## Computed band gap, mean nearest-neighbour distance and effective hole mass for crystals that contain titanium

Here we report calculated band gap, mean nearest-neighbour distance and effective hole mass for 12 crystals that contain titanium. All values come from RPBE calculations run in SIESTA 5.4.2.

```
crystal                    band gap (eV)  mean nearest-neighbour distance (Å)  hole mass (mₑ)
TiSi2O6 (C2)                        4.11                                 1.67             2.9
Ti2GeO6 (C2)                        3.55                                 1.81             2.7
Mg2TiSiO6 (R3)                      3.30                                 1.89             1.8
BaTiO3 (R3m)                        2.75                                 2.05             1.6
Sr3ZrHfTiO9 (Amm2)                  2.49                                 2.16             1.5
BaSrHfTiO6 (F-43m)                  2.37                                 2.20             1.2
TiO2 (I4_1/amd)                     2.09                                 1.96             1.5
PbTiO3 (cubic perovskite)           1.68                                 2.16             0.5
HfTi2SnO8 (Imm2)                    1.62                                 1.99             2.2
Hf2Ti3O10 (R-3m)                    1.50                                 2.10             0.7
HfTiSi2O8 (Immm)                    1.34                                 1.87             1.9
TiSi2SnO8 (Pmmm)                    1.15                                 1.88             1.9
```

Broadly, where the mean nearest-neighbour distance is larger, the effective hole mass is smaller. One exception is given by HfTi2SnO8 and Mg2TiSiO6: the mean nearest-neighbour distance is larger for HfTi2SnO8 (1.99 Å) than for Mg2TiSiO6 (1.89 Å), while the effective hole mass is larger for HfTi2SnO8 (2.2 mₑ) than for Mg2TiSiO6 (1.8 mₑ). The band gaps reported here come from RPBE, which usually places them lower than measurements do. The calculations do not establish that every crystal in this set can be made. Some exist only on paper.